# Density of states near the Fermi level and volume per atom of crystals that contain rhodium

Listed are 11 crystals that contain rhodium with their density of states near the Fermi level and volume per atom, as calculated with PBEsol in VASP.

| crystal | structure | DOS within 0.2 eV of the Fermi level (states/eV per atom) | volume per atom (Å³) |
|---|---|---|---|
| BaSrRh2O6 | P4/mmm | 1.1 | 12.40 |
| LuRh3B2 | P6/mmm | 0.4 | 12.68 |
| Al3Rh2Ru | P4/mmm | 0.3 | 13.13 |
| NiPtRh6 | P-6m2 | 1.7 | 13.46 |
| NiRh2Ge3 | P-3m1 | 0.5 | 13.56 |
| Al5NiCu2Rh2 | C2/m | 0.3 | 13.72 |
| Ti4NiRh5 | P4/mmm | 1.0 | 13.96 |
| NbRh | Pmma | 1.0 | 15.38 |
| Nb2GaRh | Pmmm | 0.6 | 15.51 |
| LaRhAs | I4_1md | 0.5 | 21.38 |
| AuRhPb4 | I422 | 0.5 | 23.35 |

NiPtRh6 and NiRh2Ge3 have nearly the same volume per atom (13.46 Å³ and 13.56 Å³) but clearly different density of states near the Fermi level (1.7 states/eV per atom and 0.5 states/eV per atom). In this set, the density of states near the Fermi level does not follow the volume per atom in any clear way.